Calculated electron affinity, ionisation energy and minimum direct gap of films with (100) faces

We calculated the electron affinity, ionisation energy and minimum direct gap of 12 films with (100) faces. The calculations used vdW-DF-cx and were run in SIESTA. These calculations start from structures relaxed with a different method, PBEsol.

| crystal | crystal structure | film | electron affinity (eV) | ionisation energy (eV) | minimum direct gap (eV) |
|---|---|---|---|---|---|
| LiAgSe(100) | P2_1 | 12.3 Å | 3.57 | 5.009 | 1.5 |
| HfO2(100) | Pca2_1 | 5.2 Å | 3.24 | 7.329 | 4.1 |
| NbAlO4(100) | C2/m | 5.8 Å | 3.95 | 7.524 | 3.8 |
| AlIn4As3P2(100) | I-4m2 | 6.3 Å | 4.65 | 5.021 | 0.9 |
| Zn4CdSe5(100) | I-4m2 | 6.1 Å | 3.53 | 5.518 | 2.0 |
| La2Si3N4O3(100) | P-42_1m | 3.9 Å | 1.64 | 4.431 | 2.8 |
| SnPb4Se5(100) | I4/mmm | 8.6 Å | 3.68 | 4.486 | 0.9 |
| TaPO5(100) | P4/nmm | 12.9 Å | 5.07 | 7.726 | 2.8 |
| Sr4BiSb(100) | I4mm | 5.0 Å | 0.52 | 0.791 | 0.3 |
| MgTaNbO6(100) | P-42_1m | 4.7 Å | 4.81 | 7.824 | 3.1 |
| NaZnAs(100) | P4/nmm | 4.1 Å | 2.46 | 3.149 | 0.7 |
| Ga3AsP2(100) | Cmc2_1 | 17.5 Å | 3.73 | 4.996 | 1.5 |

Crystals with a higher ionisation energy mostly have a larger minimum direct gap as well. AlIn4As3P2(100) and La2Si3N4O3(100) go against this. AlIn4As3P2(100) has a higher ionisation energy (5.021 eV against 4.431 eV), yet its minimum direct gap is smaller (0.9 eV against 2.8 eV). The ionisation energy is highest for MgTaNbO6(100) (7.824 eV) and lowest for Sr4BiSb(100) (0.791 eV). The mean ionisation energy is 6.967 eV for the 5 crystals that contain oxygen, and 4.139 eV for the others.